### Table of effective hole mass, minimum direct gap and effective electron mass: crystals of three elements

This table collects 13 crystals of three elements. Their effective hole mass, minimum direct gap and effective electron mass were calculated with VASP at the PBEsol level. The geometries going into these calculations come from a prior relaxation with PBE. The mean atomic mass is not a calculated result. It follows directly from the formula.

```
crystal    structure  hole mass (mₑ)  minimum direct gap (eV)  mean atomic mass (u)  electron mass (mₑ)
NbBO4       I4_1/amd            1.89                    2.567                  28.0               5.464
Rb2WO4        spinel            3.25                    4.440                  59.8               0.644
Sr3CdF8        Pm-3m            3.80                    4.710                  43.9               0.576
Ca3Zr2O7      I4/mmm            1.37                    3.355                  34.6               0.534
NaBiO2          C2/m            4.79                    1.582                  66.0               0.509
Sr4Hf3O10     I4/mmm            1.37                    3.812                  61.5               0.500
MgSiO3          C2/m            2.65                    4.636                  20.1               0.414
Sc4InN5         C2/m            0.50                    1.312                  36.5               0.409
Zr3GeO8        P-4m2            1.36                    0.962                  39.5               0.347
SiSnC2        P6_3mc            0.47                    2.042                  42.7               0.311
TlAu3S2         C2/m            0.97                    0.721                 143.2               0.254
In3I2Br        P-6m2            0.24                    0.983                 113.0               0.196
MgZn3O4        P-43m            0.58                    1.177                  35.6               0.193
```

If you sort by effective hole mass, NaBiO2 comes out on top with 4.79 mₑ, while In3I2Br sits at the bottom with 0.24 mₑ. Looking at effective electron mass and effective hole mass side by side, most crystals with a larger effective electron mass also show a larger effective hole mass.

An example that goes the other way: the effective electron mass of NbBO4 (5.464 mₑ) is larger than that of NaBiO2 (0.509 mₑ), and still NbBO4 has a smaller effective hole mass, 1.89 mₑ compared with 4.79 mₑ. Although NaBiO2 and Sr4Hf3O10 match closely in effective electron mass, at 0.509 mₑ and 0.500 mₑ, they differ clearly in effective hole mass, at 4.79 mₑ and 1.37 mₑ.